**Crystals of space group Fm-3m: Debye temperature, elastic constant C12 and longitudinal speed of sound**

The table below lists the Debye temperature, elastic constant C12 and longitudinal speed of sound of 8 crystals of space group Fm-3m, calculated with MACE-MPA-0 in MACE.

| crystal | elastic Debye temperature (K) | C12 (GPa) | longitudinal speed of sound (km/s) |
|---|---|---|---|
| Cs2SnCl6 | 139.0 | 4 | 2.3 |
| Ca2OsH6 | 439.0 | 32 | 4.9 |
| Cs2TaNbO6 | 517.1 | 94 | 6.5 |
| Sr2HfGeO6 | 541.3 | 99 | 6.6 |
| Sr2FeRuO6 | 511.0 | 113 | 6.8 |
| BaCaNb2O6 | 489.9 | 92 | 6.9 |
| Sr2TiSnO6 | 571.1 | 87 | 7.0 |
| BaCaTi2O6 | 662.7 | 114 | 8.1 |

At the upper end of the elastic constant C12 values is BaCaTi2O6 with 114 GPa. At the lower end is Cs2SnCl6 with 4 GPa. As a rule, though not without exceptions, a higher elastic constant C12 goes together with a higher Debye temperature in this table. Compare Sr2FeRuO6 with Sr2TiSnO6. The elastic constant C12 is 113 GPa for Sr2FeRuO6 and 87 GPa for Sr2TiSnO6, so it is higher for Sr2FeRuO6, yet the Debye temperature of Sr2FeRuO6, 511.0 K, is lower than the 571.1 K of Sr2TiSnO6.